The table below gives the band gap and volume per atom of 6 crystals of space group P6_3/mmc that contain selenium, as calculated with rev-vdW-DF2 in Quantum ESPRESSO. Unlike the other columns, the mean atomic mass requires no calculation, being fixed by the formula.

```
crystal  mean atomic mass (u)  band gap (eV)  volume per atom (Å³)
CrSe2                    70.0            0.6                18.867
Se2C                     56.7            0.0                16.178
TaSe2                   113.0            0.0                22.270
RuSe2                    86.3            0.0                20.304
PbSe                    143.1            1.1                35.895
InSe                     96.9            0.2                30.099
```

In general, a larger volume per atom is accompanied by a higher mean atomic mass, though the relation is not strict. The tendency does not hold for InSe and TaSe2. With a volume per atom of 30.099 Å³, InSe lies above TaSe2 at 22.270 Å³, yet the mean atomic mass of InSe is lower, with 96.9 u against 113.0 u. Of the crystals in the table, PbSe has the largest volume per atom, at 35.895 Å³, and Se2C the smallest, at 16.178 Å³.